**A table of elastic constant C44, elastic constant C33 and shear modulus for crystals of three elements**

For 20 crystals of three elements, the elastic constant C44, elastic constant C33 and shear modulus were computed with PET-MAD-S 1.6+D3(BJ) in UPET, and the results appear in the table.

<table>
<tr><th>crystal</th><th>C44 (GPa)</th><th>C33 (GPa)</th><th>shear modulus (GPa)</th></tr>
<tr><td>BiSbI6 (R3)</td><td>6</td><td>19.3</td><td>7.2</td></tr>
<tr><td>Li3BiTe3 (R3c)</td><td>9</td><td>30.5</td><td>10.4</td></tr>
<tr><td>Bi5SbTe6 (P3m1)</td><td>22</td><td>34.0</td><td>15.9</td></tr>
<tr><td>Ge2SeS3 (P3m1)</td><td>9</td><td>36.4</td><td>21.6</td></tr>
<tr><td>LiAsH6 (R-3)</td><td>16</td><td>38.5</td><td>12.0</td></tr>
<tr><td>Li3BiSe3 (R3c)</td><td>16</td><td>42.5</td><td>16.4</td></tr>
<tr><td>WMoO4 (P-3m1)</td><td>10</td><td>43.8</td><td>59.2</td></tr>
<tr><td>TiSnO3 (P4mm)</td><td>31</td><td>45.1</td><td>38.8</td></tr>
<tr><td>CdHg4Te5 (R3m)</td><td>8</td><td>62.7</td><td>9.2</td></tr>
<tr><td>In3As2P (I-4m2)</td><td>35</td><td>81.8</td><td>25.5</td></tr>
<tr><td>Mg3Se2S (P3m1)</td><td>15</td><td>88.2</td><td>18.1</td></tr>
<tr><td>Al2SbAs (P-4m2)</td><td>45</td><td>90.6</td><td>33.4</td></tr>
<tr><td>HfSiSe (P4/nmm)</td><td>93</td><td>100.5</td><td>73.6</td></tr>
<tr><td>AlCuTe2 (P3m1)</td><td>16</td><td>102.5</td><td>21.1</td></tr>
<tr><td>Al2AsP (R3m)</td><td>38</td><td>153.2</td><td>43.8</td></tr>
<tr><td>Ru4Ge3Pb (R3)</td><td>68</td><td>249.3</td><td>66.5</td></tr>
<tr><td>ZnSiN2 (R3m)</td><td>83</td><td>387.3</td><td>100.1</td></tr>
<tr><td>Hf3Si3N8 (R3)</td><td>79</td><td>390.0</td><td>85.3</td></tr>
<tr><td>Al4GaN5 (R3m)</td><td>110</td><td>449.0</td><td>128.2</td></tr>
<tr><td>Zr3Si3N8 (R-3m)</td><td>71</td><td>470.1</td><td>82.0</td></tr>
</table>

The highest elastic constant C33 belonged to Zr3Si3N8 (470.1 GPa), the lowest to BiSbI6 (19.3 GPa). The elastic constant C33 and the shear modulus tended to go up together in this table.

Not every pair followed this tendency. AlCuTe2 had the higher elastic constant C33 (102.5 GPa against 43.8 GPa for WMoO4), yet its shear modulus was lower: 21.1 GPa against 59.2 GPa. Although the elastic constant C33 of HfSiSe (100.5 GPa) was close to that of AlCuTe2 (102.5 GPa), their shear moduli differed markedly, at 73.6 GPa and 21.1 GPa. The mean elastic constant C33 was 424.1 GPa for the 4 crystals that contain nitrogen and 76.2 GPa for the remainder.